This brief records the ionisation energy, band gap and electron affinity calculated for 13 films that contain aluminium. All values came from PBE+D3(BJ) calculations run in Quantum ESPRESSO 7.5. Structure relaxation had been done earlier with PBEsol.

```
crystal	crystal structure	film	ionisation energy (eV)	band gap (eV)	electron affinity (eV)
AlCuSe2(110)	I-42d	7.9 Å	5.312	1.352	3.961
InAlN2(11-20)	P3m1	9.9 Å	5.279	1.044	4.235
Al4C3(11-20)	R-3m	8.3 Å	4.766	0.991	3.775
AlCuTe2(110)	I-42d	4.2 Å	5.402	1.729	3.672
AlInP2(11-20)	R3m	8.0 Å	5.543	1.453	4.090
AlIn2Sb2As(11-20)	P3m1	11.1 Å	4.751	0.717	4.035
Al2AsP(11-20)	R3m	3.9 Å	5.824	2.064	3.760
Al2O3(0001)	R-3c	8.7 Å	6.564	4.820	1.744
Al3AsP2(100)	Imm2	7.8 Å	5.627	1.278	4.349
LaAlO3(11-20)	R-3c	10.7 Å	6.231	3.823	2.408
Al2GaAs2P(11-20)	P3m1	7.9 Å	5.323	1.119	4.204
GaAlSb2(11-20)	P3m1	8.7 Å	4.894	0.954	3.941
AlGaSbAs(11-20)	R3m	8.3 Å	4.876	0.801	4.075
```

Crystals with a larger band gap mostly had a higher ionisation energy as well. Against this, AlCuTe2(110) had a larger band gap than Al3AsP2(100) (1.729 eV and 1.278 eV), while its ionisation energy was lower (5.402 eV and 5.627 eV). For the 3 entries that contain antimony, the mean ionisation energy came to 4.840 eV. For the others it came to 5.587 eV.